Density, longitudinal speed of sound and maximum zone-centre phonon frequency without LO shift of crystals that contain lithium

Below are 11 crystals that contain lithium. We calculated their density, longitudinal speed of sound and maximum zone-centre phonon frequency without LO shift with PET-OMat-S, using UPET.

\begin{tabular}{lrrr}
\hline
crystal & density (g/cm³) & longitudinal speed of sound (km/s) & max. phonon at Γ, no LO shift (cm⁻¹) \\
\hline
Li2TaAsO6 (R-3) & 6.143 & 7.112 & 843.58 \\
Li12WMoN8 (P-4m2) & 3.602 & 7.046 & 891.49 \\
LiCo2O4 (spinel) & 4.830 & 6.418 & 610.58 \\
Li2Zn2AsP (R3m) & 4.125 & 5.513 & 377.59 \\
Li4InH4 (I4/m) & 2.543 & 5.180 & 1087.63 \\
Li6MnCl8 (Fm-3m) & 2.275 & 4.638 & 378.35 \\
LiAlGe (P4/nmm) & 3.203 & 4.543 & 329.96 \\
Li2MgMnPd4 (R-3m) & 7.395 & 4.327 & 374.14 \\
Li2FeTe2 (P-4m2) & 4.173 & 3.100 & 340.39 \\
LiAgSe (P2\_1) & 5.578 & 2.837 & 320.72 \\
BaLi2 (P6/mmm) & 2.228 & 2.643 & 265.17 \\
\hline
\end{tabular}

In this table, longitudinal speed of sound and density show no clear relation. The longitudinal speed of sound of Li2TaAsO6 is 7.112 km/s. That of Li12WMoN8 is 7.046 km/s, almost the same. Still, their density values differ clearly: 6.143 g/cm³ and 3.602 g/cm³.